The outward shift of the neighbours, defect formation energy, gap between filled and empty levels and maximum shift of a host atom of point defects in crystals that contain sulfur

For 11 point defects in crystals that contain sulfur, the outward shift of the neighbours, defect formation energy, gap between filled and empty levels and maximum shift of a host atom come from calculations with PBE in GPAW 26.7.0. The table collects them.

```
crystal	crystal structure	defect	mean outward shift of neighbours (Å)	defect formation energy (eV)	gap between filled and empty levels (eV)	max. shift of a host atom (Å)
MgPb2SeS2	Immm	Pb vacancy, cell of 29 atoms	0.09	1.849	0.00	0.224
SiGe3S8	C2	S vacancy (site 3 of 4), cell of 23 atoms	-0.33	1.566	1.12	0.638
Cd4Hg2Te5S	P3m1	Hg-on-Te antisite (site 4 of 5), cell of 36 atoms	0.11	2.373	0.00	0.214
Zn2SeS	P3m1	S vacancy (site 3 of 3), cell of 35 atoms	-0.06	3.564	1.39	0.782
Ge5Te4S	Cm	Te vacancy (site 4 of 4), cell of 29 atoms	-0.12	2.249	0.08	0.826
ZnCd5Se5S	Pm	Zn-on-Cd antisite (site 5 of 5), cell of 24 atoms	-0.14	-0.134	0.53	0.158
BiSbS3	–	Sb-on-S antisite (next to 1 Bi and 2 Sb), sheet, cell of 20 atoms	-0.02	1.341	0.00	0.128
OsS2	Pa-3	S-on-Os antisite, cell of 24 atoms	0.14	3.345	0.00	0.144
Cd4Te2SeS	R3m	Se vacancy, cell of 31 atoms	-0.11	2.671	0.39	0.916
HfSn2Se2S4	–	Sn vacancy (next to 3 S and 3 Se), sheet, cell of 26 atoms	-0.38	2.312	0.49	2.341
GaInCu2S4	I-4	Cu vacancy (site 1 of 2), cell of 31 atoms	-0.04	0.728	0.00	0.076
```

As a tendency, the gap between filled and empty levels is smaller in crystals whose outward shift of the neighbours is larger. The S vacancy in Zn2SeS and the Sn vacancy in HfSn2Se2S4 go against this. The S vacancy in Zn2SeS has a larger outward shift of the neighbours (−0.06 Å against −0.38 Å), yet its gap between filled and empty levels is larger (1.39 eV against 0.49 eV). The defect energies are for neutral defects. Atoms are exchanged with the pure elements.